Here we look at 12 point defects in crystals that contain aluminium. For each of them the table gives the substitution energy, density of states near the Fermi level and distance to the site's neighbours, calculated with r2SCAN in the unnamed code.

\begin{tabular}{lrrrrr}
\hline
crystal & crystal structure & defect & substitution energy (eV) & DOS within 0.4 eV of the Fermi level (states/eV per atom) & mean distance to neighbours (Å) \\
\hline
Ti3AlC & Pm-3m & Zn-doped, cell of 40 atoms & 0.41 & 0.612 & 2.9387 \\
TaAl5Rh4 & P4/mmm & Zn-doped, cell of 40 atoms & 0.98 & 0.272 & 2.5869 \\
MgAlAu2 & P6\_3/mmc & Ga-doped, cell of 32 atoms & 0.36 & 0.204 & 2.6605 \\
TaAl3 & I4/mmm & In-doped, cell of 36 atoms & 1.09 & 0.167 & 2.8722 \\
ThAl2Au2 & P4/nmm & Ag-doped, cell of 30 atoms & 1.33 & 0.377 & 2.5807 \\
MnAl12 & Im-3 & Re-doped, cell of 52 atoms & -0.96 & 0.267 & 2.6919 \\
Al & I4/mmm & Au-doped, cell of 36 atoms & -0.45 & 0.351 & 2.8340 \\
NbAl5Ni2 & I4/mmm & Co-doped, cell of 32 atoms & 0.25 & 0.297 & 2.5564 \\
TiAl & P4/mmm & In-doped, cell of 32 atoms & 0.49 & 0.779 & 2.8975 \\
HfAl3 & I4/mmm & Sc-doped, cell of 40 atoms & -0.11 & 0.261 & 2.8870 \\
AlPd & P2\_13 & Ni-doped, cell of 32 atoms & 0.77 & 0.268 & 2.7412 \\
TiAl2 & I4\_1/amd & V-doped, cell of 24 atoms & 0.76 & 0.458 & 2.7948 \\
\hline
\end{tabular}

The distance to the site's neighbours and the density of states near the Fermi level seem to vary independently of each other in this table. If we take the 3 crystals that contain titanium, their mean density of states near the Fermi level is 0.616 states/eV per atom. For the remaining crystals it is 0.274 states/eV per atom. The defect energies are for neutral defects, with atoms taken from or returned to the pure elements.